### Table of band gap, effective hole mass and effective electron mass for crystals of three elements

The table lists the band gap, effective hole mass and effective electron mass of 9 crystals of three elements, calculated with WC in ABINIT. The crystal structures were relaxed beforehand with r2SCAN.

```
crystal         structure  band gap (eV)  hole mass (mₑ)  electron mass (mₑ)
KPbCl3   cubic perovskite            1.9            0.19                0.26
Ga2BP3               Imm2            0.7            0.24                0.33
CsAu3S2             P-3m1            2.0            0.55                0.36
MgZn3O4              P3m1            1.1            0.63                0.20
CsCu3S2             P-3m1            1.6            0.66                0.45
ScInN2             Pmn2_1            1.5            1.10                0.34
Si3SnO8              C2/m            3.4            1.31                0.37
HfSiO4            P-42_1m            3.1            2.15                1.49
CsLi3S2             P-3m1            2.6            2.55                0.43
```

The effective electron mass ranges from 0.20 mₑ for MgZn3O4 to 1.49 mₑ for HfSiO4. Crystals with a larger effective hole mass tend to have a larger effective electron mass as well, though not without exception. Not every pair follows the tendency. MgZn3O4 has the larger effective hole mass (0.63 mₑ, compared with 0.24 mₑ for Ga2BP3), yet its effective electron mass is smaller (0.20 mₑ, compared with 0.33 mₑ).